## Table of volume per atom, formation energy and density, crystals of space group I-42d

Listed: volume per atom, formation energy and density of 10 crystals of space group I-42d. All values were calculated with PBE in Quantum ESPRESSO 7.5.

| crystal | volume per atom (Å³) | formation energy (eV/atom) | density (g/cm³) |
|---|---|---|---|
| InAgS2 | 25.223 | -0.444 | 4.7 |
| Zr2SiN4 | 12.805 | -1.320 | 4.9 |
| AuBS2 | 16.232 | -0.069 | 7.0 |
| LiBS2 | 14.897 | -0.811 | 2.3 |
| LiAgF2 | 13.923 | -1.926 | 4.6 |
| ZnBeO2 | 9.271 | -2.034 | 4.8 |
| ZnSiP2 | 19.316 | -0.332 | 3.3 |
| Si2GeN4 | 10.359 | -0.656 | 4.2 |
| GaAgTe2 | 31.695 | -0.284 | 5.7 |
| ZnCdTe2 | 32.736 | -0.451 | 5.5 |

Where the volume per atom is larger, the formation energy is mostly higher too. Against the tendency, the formation energy of ZnCdTe2 is lower than that of AuBS2 (-0.451 eV/atom against -0.069 eV/atom), although ZnCdTe2 has the larger volume per atom (32.736 Å³ against 16.232 Å³).

An exception is also observed between LiAgF2 and Si2GeN4. With volume per atom values of 13.923 Å³ and 10.359 Å³, the larger volume per atom belongs to LiAgF2. However, the formation energy of LiAgF2 (-1.926 eV/atom) is lower than that of Si2GeN4 (-0.656 eV/atom). The formation energy of AuBS2, -0.069 eV/atom, is the highest formation energy in the table. At the other end stands ZnBeO2 with -2.034 eV/atom.

With PBE, volumes are usually slightly overestimated, and the densities are correspondingly slightly too low.